The table that follows reports the mean nearest-neighbour distance and density of states near the Fermi level of 13 crystals of three elements, each calculated with r2SCAN+rVV10 in the unnamed code.

| crystal | structure | mean nearest-neighbour distance (Å) | DOS within 0.2 eV of the Fermi level (states/eV per atom) |
|---|---|---|---|
| Li2TmIn | Heusler | 2.97 | 2.22 |
| Sc3AlO | Pm-3m | 2.36 | 0.65 |
| TiCoSi | P-62m | 2.39 | 0.64 |
| Al3CoNi2 | P-3m1 | 2.45 | 0.64 |
| ScZnNi | Cmcm | 2.54 | 0.56 |
| Ni4SiGe | P-6m2 | 2.32 | 0.55 |
| AuSnSb | Pmn2_1 | 2.72 | 0.36 |
| AlGaO3 | cubic perovskite | 1.96 | 0.35 |
| GeSb2Te4 | R-3m | 2.99 | 0.33 |
| InCuAu2 | I4/mmm | 2.83 | 0.26 |
| WPI | P6_3mc | 2.56 | 0.24 |
| Ba2CuO3 | Immm | 2.19 | 0.11 |
| In4Te3S3 | C2/m | 2.67 | 0.11 |

Of all the entries, GeSb2Te4 reaches the largest mean nearest-neighbour distance, 2.99 Å, whereas AlGaO3 shows the smallest, 1.96 Å. Across these crystals, knowing the mean nearest-neighbour distance says little about the density of states near the Fermi level. With an almost equal mean nearest-neighbour distance, 2.97 Å for Li2TmIn and 2.99 Å for GeSb2Te4, the two crystals still differ clearly in their density of states near the Fermi level: 2.22 states/eV per atom against 0.33 states/eV per atom.